Formation energy, density, volume per atom and effective electron mass for a set of crystals that contain aluminium

For 9 crystals that contain aluminium, the formation energy, density, volume per atom and effective electron mass were calculated with PBE using VASP, and the results are collected in the following table.

```
crystal     structure  formation energy (eV/atom)  density (g/cm³)  volume per atom (Å³)  electron mass (mₑ)
AlCuW2O8           P2                       -2.04            7.572                10.713               2.061
AlB3P2N2         Imm2                       -0.27            2.155                14.390               0.666
YAl5N6           P2/m                       -1.14            4.451                 9.570               0.436
Lu2AlGaO6        C2/m                       -2.95            8.054                11.187               0.366
Sc8AlGaN10        P-1                       -1.60            4.462                11.099               0.291
AlBP2            P3m1                       -0.22            2.568                16.126               0.288
AlInO3           Imma                       -2.20            6.116                10.307               0.262
Al4SbAs3           Cm                       -0.38            3.756                25.115               0.107
AlGa3In4N8         Pm                       -0.25            6.148                13.630               0.081
```

In most cases, a crystal with a higher density has a lower formation energy. An exception to the tendency is found in AlGa3In4N8 and YAl5N6, where the density is higher for AlGa3In4N8 (6.148 g/cm³ versus 4.451 g/cm³) while the formation energy of AlGa3In4N8 is higher (-0.25 eV/atom versus -1.14 eV/atom). Of all the entries, Lu2AlGaO6 reaches the highest density and AlB3P2N2 the lowest density, at 8.054 g/cm³ and 2.155 g/cm³ respectively. The 3 crystals that contain oxygen have a mean density of 7.247 g/cm³, the others one of 3.923 g/cm³.

These calculations leave open whether each crystal can be made. Several may exist only on paper.